## Table of density of states near the Fermi level, mean nearest-neighbour distance and density for crystals that contain aluminium

The table below gives the density of states near the Fermi level, mean nearest-neighbour distance and density of 9 crystals that contain aluminium. I calculated all values with rev-vdW-DF2 in Quantum ESPRESSO 7.5.

| crystal | structure | DOS within 0.2 eV of the Fermi level (states/eV per atom) | mean nearest-neighbour distance (Å) | density (g/cm³) |
|---|---|---|---|---|
| CrAlC | R-3m | 0.800 | 2.1650 | 4.844 |
| AlCuSe2 | Amm2 | 0.198 | 2.4982 | 5.065 |
| AlCuTe2 | Amm2 | 0.248 | 2.7085 | 5.719 |
| NaAl2As2 | R-3m | 0.197 | 2.5776 | 3.369 |
| AlPd3Pb2Br2 | Imm2 | 0.351 | 2.7029 | 7.851 |
| AlAuTeSe | P4/nmm | 0.247 | 2.6262 | 7.640 |
| Al4SnC2 | R3m | 0.227 | 2.1608 | 3.783 |
| SrAl2Si2 | P-3m1 | 0.133 | 2.6540 | 2.922 |
| Al2Au | antifluorite | 0.307 | 2.6194 | 7.529 |

CrAlC has the highest density of states near the Fermi level in the table, at 0.800 states/eV per atom, while SrAl2Si2 has the lowest, at 0.133 states/eV per atom. As a tendency, the density and the density of states near the Fermi level rise together: the crystals whose density is higher are mostly those whose density of states near the Fermi level is higher. The tendency does not hold for AlAuTeSe and CrAlC. The density is 7.640 g/cm³ for AlAuTeSe and 4.844 g/cm³ for CrAlC, so it is higher for AlAuTeSe, whereas the density of states near the Fermi level of AlAuTeSe (0.247 states/eV per atom) is lower than that of CrAlC (0.800 states/eV per atom).